Data set on films with (11-20) faces, with mean nearest-neighbour distance and work function

For 12 films with (11-20) faces, mean nearest-neighbour distance and work function were calculated with LDA in VASP 6.6.1 and are given in the table.

| crystal | crystal structure | film | mean nearest-neighbour distance (Å) | work function (eV) |
|---|---|---|---|---|
| MoP(11-20) | WC type | 9.6 Å | 2.3975 | 4.8 |
| MgAl2(11-20) | – | 7 Å, Al at the surface | 2.7860 | 3.8 |
| InAlN2(11-20) | R-3m | 7.6 Å | 2.0343 | 4.6 |
| Nb2GaN3(11-20) | – | 9 Å, Ga at the surface | 2.0911 | 4.9 |
| SrCuAgSi(11-20) | R3m | 8.4 Å | 2.5653 | 3.8 |
| MnTe(11-20) | NiAs type | 4.0 Å | 2.5509 | 4.4 |
| NbN(11-20) | – | 9 Å, Nb at the surface | 2.1311 | 4.3 |
| AuPd(11-20) | R-3m | 9.8 Å | 2.7172 | 5.4 |
| HfTiC2(11-20) | R-3m | 6.3 Å | 2.0394 | 3.7 |
| ZnPd(11-20) | R-3m | 5.7 Å | 2.5035 | 4.9 |
| AlIr(11-20) | R-3m | 8.4 Å | 2.5410 | 4.7 |
| Nb2AlN3(11-20) | – | 9 Å, Al at the surface | 2.0774 | 3.8 |

In work function, the table spanned 3.7 eV (HfTiC2(11-20)) to 5.4 eV (AuPd(11-20)). Across these crystals, the work function showed no clear dependence on the mean nearest-neighbour distance. Although SrCuAgSi(11-20) and AlIr(11-20) were close in mean nearest-neighbour distance (2.5653 Å, 2.5410 Å), their work function was not: 3.8 eV for SrCuAgSi(11-20), 4.7 eV for AlIr(11-20).